Calculated mean nearest-neighbour distance, minimum direct gap, maximum zone-centre phonon frequency without LO shift and minimum optical phonon frequency of crystals that contain aluminium

Calculated values of the mean nearest-neighbour distance, minimum direct gap, maximum zone-centre phonon frequency without LO shift and minimum optical phonon frequency are presented for 10 crystals that contain aluminium. The calculations were carried out with the unnamed code at the r2SCAN level.

```
crystal           mean nearest-neighbour distance (Å)  minimum direct gap (eV)  max. phonon at Γ, no LO shift (cm⁻¹)  min. optical phonon at Γ (cm⁻¹)
AlIn3Sb4 (P3m1)                                2.7726                     0.41                                 308.4                             29.9
Al2Ga3Sb5 (Imm2)                               2.6588                     0.96                                 320.7                             51.4
Al3BAsP3 (Pmm2)                                2.2725                     1.09                                 630.0                             94.7
AlGaInN3 (P3m1)                                1.9481                     1.22                                 775.2                             90.9
NaAlTe2 (I-42d)                                2.7455                     2.87                                 329.7                             40.3
AlN (P6_3/mmc)                                 1.9009                     4.03                                 703.7                            258.6
SrZrAl2O6 (R32)                                1.9572                     4.06                                 796.6                           −220.3
AlGaO3 (Cm)                                    1.8206                     4.18                                 805.6                            128.9
Al2GaB3N6 (P3m1)                               1.6582                     4.22                                1228.0                            110.2
Al2BN3 (P6_3mc)                                1.7181                     5.10                                1185.7                            124.1
```

In broad terms, the maximum zone-centre phonon frequency without LO shift tends to be lower where the mean nearest-neighbour distance is larger. Comparing SrZrAl2O6 with AlN illustrates a departure from the trend. With a mean nearest-neighbour distance of 1.9572 Å against 1.9009 Å, SrZrAl2O6 might be expected to follow the pattern, yet its maximum zone-centre phonon frequency without LO shift of 796.6 cm⁻¹ is higher than the 703.7 cm⁻¹ found for AlN. The mean nearest-neighbour distance is largest for AlIn3Sb4, at 2.7726 Å, and smallest for Al2GaB3N6, at 1.6582 Å. Where a phonon frequency in the table is negative, it is to be read as imaginary. An imaginary frequency implies that this form of the structure is not stable.